# Crystals that contain vanadium: maximum atomic spin moments

This page collects calculated maximum atomic spin moments for 8 crystals that contain vanadium. The calculations used LAK in VASP. All calculations start from structures relaxed with PBEsol. The column for mean atomic mass comes from the formula alone.

| crystal | structure | max. spin moment of an atom (μB) | mean atomic mass (u) |
|---|---|---|---|
| V2MoSnO8 | Immm | 1.342 | 37 |
| VZn4N4 | P-43m | 1.076 | 41 |
| V2CuO6 | C2/m | 0.709 | 29 |
| Li3VTe4 | Pm-3m | 3.373 | 73 |
| HfVN2 | P4/mmm | 1.837 | 64 |
| EuVSe4 | I4_1/amd | 6.206 | 86 |
| VMoSn2O8 | Imm2 | 1.541 | 43 |
| LiVS2 | C2/m | 1.656 | 31 |

EuVSe4 has the largest maximum atomic spin moment here (6.206 μB). V2CuO6 has the smallest (0.709 μB). A higher mean atomic mass mostly goes with a larger maximum atomic spin moment here. The tendency does not hold for VZn4N4 compared with LiVS2. VZn4N4 has the higher mean atomic mass, 41 u against 31 u. Its maximum atomic spin moment of 1.076 μB is still smaller than the 1.656 μB of LiVS2.